Calculations with GLLB-SC, performed in GPAW 26.7.0, provide the effective electron mass and minimum direct gap of the 12 crystals of two elements gathered in the following table. The geometries were taken from an earlier relaxation with r2SCAN+D3(BJ). Note that the mean atomic mass is determined by the composition, not by the calculations.

```json
[
  {"crystal": "GaSe (P-6m2)", "electron mass (mₑ)": 0.14, "mean atomic mass (u)": 74.35, "minimum direct gap (eV)": 1.755},
  {"crystal": "HgI (I4/mmm)", "electron mass (mₑ)": 0.20, "mean atomic mass (u)": 163.75, "minimum direct gap (eV)": 2.641},
  {"crystal": "CuI (P3m1)", "electron mass (mₑ)": 0.23, "mean atomic mass (u)": 95.22, "minimum direct gap (eV)": 3.124},
  {"crystal": "SiP2 (Pbam)", "electron mass (mₑ)": 0.33, "mean atomic mass (u)": 30.01, "minimum direct gap (eV)": 1.923},
  {"crystal": "Li2S (rutile)", "electron mass (mₑ)": 0.51, "mean atomic mass (u)": 15.31, "minimum direct gap (eV)": 5.492},
  {"crystal": "HfS2 (P6_3mc)", "electron mass (mₑ)": 0.68, "mean atomic mass (u)": 80.87, "minimum direct gap (eV)": 3.025},
  {"crystal": "BaO (P4/nmm)", "electron mass (mₑ)": 0.73, "mean atomic mass (u)": 76.66, "minimum direct gap (eV)": 6.652},
  {"crystal": "SnBr4 (P2_1/c)", "electron mass (mₑ)": 0.81, "mean atomic mass (u)": 87.67, "minimum direct gap (eV)": 4.502},
  {"crystal": "PF5 (P6_3/mmc)", "electron mass (mₑ)": 0.82, "mean atomic mass (u)": 20.99, "minimum direct gap (eV)": 12.777},
  {"crystal": "H2S (P4_2nm)", "electron mass (mₑ)": 0.84, "mean atomic mass (u)": 11.36, "minimum direct gap (eV)": 7.682},
  {"crystal": "PBr2 (P-1)", "electron mass (mₑ)": 1.18, "mean atomic mass (u)": 63.59, "minimum direct gap (eV)": 3.355},
  {"crystal": "As2O3 (Fd-3m)", "electron mass (mₑ)": 1.57, "mean atomic mass (u)": 39.57, "minimum direct gap (eV)": 6.623}
]
```

At one end of the range stands As2O3, with an effective electron mass of 1.57 mₑ, and at the other GaSe, with 0.14 mₑ. Crystals with a larger minimum direct gap tend to have a larger effective electron mass as well. An example of an exception is provided by BaO and PBr2. The minimum direct gap is larger for BaO (6.652 eV) than for PBr2 (3.355 eV), but the effective electron mass is smaller for BaO, at 0.73 mₑ against 1.18 mₑ. PF5 and As2O3 form one more exception. The minimum direct gap is larger for PF5 (12.777 eV) than for As2O3 (6.623 eV), whereas the effective electron mass of PF5 is smaller, with 0.82 mₑ against 1.57 mₑ for As2O3.